We calculated volume per atom and band gap for 8 crystals of space group C2/m that contain oxygen with PBEsol in VASP 6.6.1, and the results are collected in the table below.

<table>
<tr><th>crystal</th><th>volume per atom (Å³)</th><th>band gap (eV)</th></tr>
<tr><td>Ti3O5</td><td>10.7</td><td>0.0</td></tr>
<tr><td>MgZn7O8</td><td>9.7</td><td>1.1</td></tr>
<tr><td>Ca2Ti2MnO8</td><td>11.9</td><td>1.8</td></tr>
<tr><td>Zr2HfTiO8</td><td>12.0</td><td>2.5</td></tr>
<tr><td>Hf3SnO8</td><td>12.3</td><td>2.7</td></tr>
<tr><td>LaAlO3</td><td>14.0</td><td>3.0</td></tr>
<tr><td>SrCa3O4</td><td>14.4</td><td>3.4</td></tr>
<tr><td>RbKTa2O6</td><td>16.1</td><td>3.6</td></tr>
</table>

The volume per atom is largest for RbKTa2O6, at 16.1 Å³, and smallest for MgZn7O8, at 9.7 Å³. Sorting by volume per atom mostly sorts by band gap as well: crystals with a larger volume per atom generally show a larger band gap. Compare Ti3O5 with MgZn7O8: Ti3O5 has the larger volume per atom, 10.7 Å³ against 9.7 Å³, and still its band gap is smaller, 0.0 eV against 1.1 eV. Crystals that contain titanium (3 of them) average 11.5 Å³ in volume per atom, compared with 13.3 Å³ for the remainder. Keep in mind that PBEsol tends to give band gaps below the measured values. Calculations like these do not tell us whether every one of these crystals can actually be made, and some exist only on paper.